The table lists mean nearest-neighbour distance and band gap for 18 crystals that contain oxygen. All values were calculated with PBEsol in the unnamed code.

```
crystal                    mean nearest-neighbour distance (Å)  band gap (eV)
NaH3SO5 (Cc)                                              1.33           5.58
BaCaHf2O6 (I-42m)                                         2.18           4.11
SrCaHf2O6 (P4/mmm)                                        2.21           3.69
NbInO4 (C2/m)                                             1.94           3.56
ScAlSb2O6 (R3m)                                           1.96           3.10
BiVO4 (I4_1/a)                                            1.84           2.09
CaTi2PbO6 (P4/mmm)                                        2.09           1.92
SrAu2O4 (I4_1/a)                                          2.08           1.63
NbPb2BiO6 (Amm2)                                          2.06           1.57
CuCNO (P6_3mc)                                            1.35           1.35
MgSnO2 (Pmn2_1)                                           2.04           0.99
ZnBe2Cd3O6 (P1)                                           1.81           0.67
MoO3 (P4/ncc)                                             1.80           0.65
InCuO2 (P6_3/mmc)                                         1.91           0.35
Li2WPbO6 (P4/m)                                           2.02           0.21
V6O7F5 (Amm2)                                             1.92           0.00
VO (NiAs type)                                            2.07           0.00
CaSbO3 (cubic perovskite)                                 2.24           0.00
```

Is band gap related to mean nearest-neighbour distance in this table? Not in any clear way. The largest mean nearest-neighbour distance in the table belongs to CaSbO3. The smallest belongs to NaH3SO5. Compare NaH3SO5 and CuCNO. The mean nearest-neighbour distance is almost equal (1.33 Å, 1.35 Å). The band gap is not (5.58 eV, 1.35 eV). Calculations of this kind leave one question open: can all these crystals be made? Some exist only on paper.